**Table of density of states near the Fermi level and mean nearest-neighbour distance for crystals of four elements**

I ran r2SCAN+rVV10 calculations in the unnamed plane-wave code for 8 crystals of four elements, and the table collects the resulting density of states near the Fermi level and mean nearest-neighbour distance. The average atomic mass is just a consequence of the composition, so it is not an output of the calculations.

| crystal | DOS within 0.2 eV of the Fermi level (states/eV per atom) | mean nearest-neighbour distance (Å) | mean atomic mass (u) |
|---|---|---|---|
| RuMo3CN3 (P3m1) | 0.62 | 2.101 | 55 |
| GaNi4Sn2Sb (I4/mmm) | 0.63 | 2.487 | 83 |
| Ni4AgSn2Sb (I4/mmm) | 0.63 | 2.555 | 88 |
| Sr2NiCuSb2 (P-6m2) | 0.53 | 2.819 | 90 |
| SiSnPbC (R3m) | 0.34 | 2.233 | 92 |
| HfMoTe2Se2 (P3m1) | 0.30 | 2.669 | 115 |
| TaSnPbC (R3m) | 0.45 | 2.342 | 130 |
| AgAuSn6Bi2 (C2) | 0.45 | 2.899 | 144 |

Averaged over the 3 entries that contain antimony, the density of states near the Fermi level is 0.60 states/eV per atom, compared with 0.43 states/eV per atom for the remaining ones. If you compare densities of states near the Fermi level and mean atomic masses, the crystals with the higher densities of states near the Fermi level mostly have the lower mean atomic masses. AgAuSn6Bi2 goes against this. Its density of states near the Fermi level is higher than that of HfMoTe2Se2 (0.45 states/eV per atom against 0.30 states/eV per atom), yet its mean atomic mass is higher (144 u against 115 u).